### Crystals of two elements: formation energy and maximum zone-centre phonon frequency without LO shift from calculations

The table below lists 10 crystals of two elements with their formation energy and maximum zone-centre phonon frequency without LO shift. All of these values come from PBEsol calculations run in GPAW.

| crystal | formation energy (eV/atom) | max. phonon at Γ, no LO shift (cm⁻¹) |
|---|---|---|
| TiC (zinc blende) | -0.13 | 563.51 |
| TaN (rock salt) | -1.04 | 416.57 |
| Li3Ga (Fm-3m) | -0.20 | 384.13 |
| TiAg (P4/nmm) | -0.08 | 304.73 |
| MgZn2 (cubic Laves) | -0.14 | 280.25 |
| Nb3Pt (Pm-3n) | -0.42 | 269.91 |
| Cu2Ru (antifluorite) | 0.99 | 231.14 |
| SrRh2 (cubic Laves) | -0.21 | 226.45 |
| Ta3Au (Pm-3n) | -0.06 | 212.75 |
| CdTe (P3_121) | -0.30 | 170.74 |

Of all the crystals here, TiC has the highest maximum zone-centre phonon frequency without LO shift, at 563.51 cm⁻¹, and CdTe has the lowest, at 170.74 cm⁻¹. The formation energy and the maximum zone-centre phonon frequency without LO shift seem unrelated for these crystals, at least in any way the table makes clear.